The defect formation energy and outward shift of the neighbours of point defects in crystals that contain nickel

Calculations with PBE, run in VASP 6.6.1, supply the defect formation energy and outward shift of the neighbours of the 17 point defects in crystals that contain nickel in the table.

```
crystal     crystal structure                                                    defect  defect formation energy (eV)  mean outward shift of neighbours (Å)
KNiF3        cubic perovskite                              Ni vacancy, cell of 39 atoms                           2.5                                   0.2
ScNi2Si2               I4/mmm                              Ni vacancy, cell of 24 atoms                           1.5                                  -0.2
Li2NiW2O8                 P-1  O vacancy (next to 2 Li, 1 Ni and 1 W), cell of 25 atoms                           4.6                                   0.1
Ti2CoNiSi2             Pmn2_1         Ni-on-Ti antisite (site 2 of 2), cell of 24 atoms                           1.7                                   0.0
MgNiF4                   Cmmm       F vacancy (next to 1 Mg and 2 Ni), cell of 23 atoms                           4.3                                   0.0
TiAl3Ni2                P-3m1                       Al-on-Ni antisite, cell of 24 atoms                           0.6                                   0.1
Co3NiSi8                 Cmmm                Co vacancy (site 1 of 2), cell of 23 atoms                           2.8                                   0.0
MnInNi2               Heusler                       In-on-Ni antisite, cell of 32 atoms                           1.6                                   0.1
VNiSi            half-Heusler                        Ni-on-V antisite, cell of 24 atoms                           0.0                                   0.1
ZrNi2             cubic Laves                       Ni-on-Zr antisite, cell of 24 atoms                          -1.7                                   0.0
Cs2Ni3Se4                Fmmm                Ni vacancy (site 2 of 2), cell of 35 atoms                           1.4                                   0.1
GaNi6Sn                 P-6m2                Ni vacancy (site 1 of 2), cell of 23 atoms                           1.0                                   0.0
AlNiCu                   P3m1                              Cu vacancy, cell of 26 atoms                           1.2                                   0.0
CoNiSi4                  R-3m                              Ni vacancy, cell of 23 atoms                           2.7                                  -0.1
NiSi2                fluorite                       Si-on-Ni antisite, cell of 24 atoms                           1.8                                   0.1
Al5Co4Ni                 P4/m                Al vacancy (8-fold site), cell of 29 atoms                           3.0                                   0.0
MnNi                CsCl type                       Ni-on-Mn antisite, cell of 32 atoms                          -0.1                                   0.0
```

The defect formation energy and the outward shift of the neighbours show no clear relation in this table. These energies describe neutral defects, for atoms exchanged with the pure elements.